Ionisation energy, mean nearest-neighbour distance and band gap for a set of films that contain strontium

We have now completed r2SCAN calculations in VASP for 6 films that contain strontium, and the table below gives the resulting ionisation energy, mean nearest-neighbour distance and band gap for each of them.

| crystal | crystal structure | film | ionisation energy (eV) | mean nearest-neighbour distance (Å) | band gap (eV) |
|---|---|---|---|---|---|
| SrS(001) | rock salt | 14.9 Å | 4.7 | 2.9958 | 2.92 |
| SrCuSb(11-20) | P6_3/mmc | 6.7 Å | 3.9 | 2.7533 | 0.62 |
| SrF2(111) | fluorite | 13.2 Å | 8.1 | 2.4970 | 7.23 |
| SrZnAsF(100) | P4/nmm | 8.1 Å | 3.7 | 2.4333 | 1.42 |
| Sr2PdO3(001) | Immm | 6.4 Å | 3.0 | 2.2139 | 0.63 |
| Sr2ZrTiO6(100) | I4/m | 5.6 Å | 5.6 | 2.0157 | 4.07 |

There is a general tendency for the band gap to be larger where the ionisation energy is higher, even if not every crystal follows it. This tendency does not hold everywhere. SrCuSb(11-20) has a higher ionisation energy than SrZnAsF(100) (3.9 eV against 3.7 eV), yet its band gap of 0.62 eV is smaller than the 1.42 eV of SrZnAsF(100). Among these crystals, SrF2(111) has the largest band gap, at 7.23 eV, while SrCuSb(11-20) has the smallest, at 0.62 eV.